We calculated the elastic constant C13, elastic constant C12 and formation energy of 8 crystals of space group P-6. The method was PET-OMat-S, and the program was UPET. The results are in the table.

| crystal | C13 (GPa) | C12 (GPa) | formation energy (eV/atom) |
|---|---|---|---|
| Ba2CuS3 | 4.3 | 45.8 | -1.132 |
| Ba2CuSe3 | 8.7 | 49.1 | -1.074 |
| HfCrN2 | 116.3 | 204.7 | -0.922 |
| Ba2CuTe3 | -2.0 | 35.9 | -0.867 |
| CaZnGeSe3 | 11.7 | 50.7 | -0.609 |
| Nb3Co3Si2Ge | 159.4 | 122.4 | -0.547 |
| Ca2AlCd2As | 33.5 | 28.1 | -0.499 |
| Ru6SiGe2 | 160.3 | 210.5 | -0.045 |

A higher formation energy generally went with a higher elastic constant C13. This was a tendency, not a strict rule. Ba2CuTe3 went against this. Its formation energy was higher than that of Ba2CuSe3 (-0.867 eV/atom against -1.074 eV/atom). Yet its elastic constant C13 was lower: -2.0 GPa against 8.7 GPa. Ru6SiGe2 had the highest formation energy in the table, -0.045 eV/atom. Ba2CuS3 had the lowest, -1.132 eV/atom. In Ba2CuS3 -1.132 eV/atom, Ba2CuSe3 -1.074 eV/atom, Ba2CuTe3 -0.867 eV/atom, one element moved down its group. The formation energy rose without a break.

These calculations did not show whether every crystal here can be made. Some exist only on paper.